## Ionisation energy, surface energy and electron affinity of films that contain zirconium

Using LDA in GPAW, we obtained the ionisation energy, surface energy and electron affinity of 8 films that contain zirconium. The table shows them.

| crystal | crystal structure | film | ionisation energy (eV) | surface energy (J/m²) | electron affinity (eV) |
|---|---|---|---|---|---|
| LiZrSiP(100) | P4/nmm | 3.5 Å | 3.97 | 1.708 | 3.59 |
| CaZrO3(11-20) | P3m1 | 5.3 Å | 5.40 | 1.407 | 1.94 |
| ZrPbS3(010) | Pnma | 3.7 Å | 6.35 | 0.496 | 4.34 |
| ZrSnS4(110) | Imma | 10.2 Å | 6.35 | 0.467 | 5.26 |
| ZrHfO4(010) | Pmmn | 3.5 Å | 6.36 | 1.199 | 2.71 |
| Cs2ZrF6(10-10) | P-3m1 | 5.4 Å | 7.49 | 0.256 | 0.85 |
| ZrO2(100) | Pca2_1 | 7.8 Å | 7.66 | 1.612 | 4.15 |
| ZrSiO4(110) | I4_1/amd | 7.0 Å | 8.07 | 1.518 | 3.77 |

The surface energy does not follow the ionisation energy in any clear way here. The ionisation energy of ZrPbS3(010) (6.35 eV) is close to that of ZrHfO4(010) (6.36 eV). The surface energy, however, is 0.496 J/m² for ZrPbS3(010) and 1.199 J/m² for ZrHfO4(010).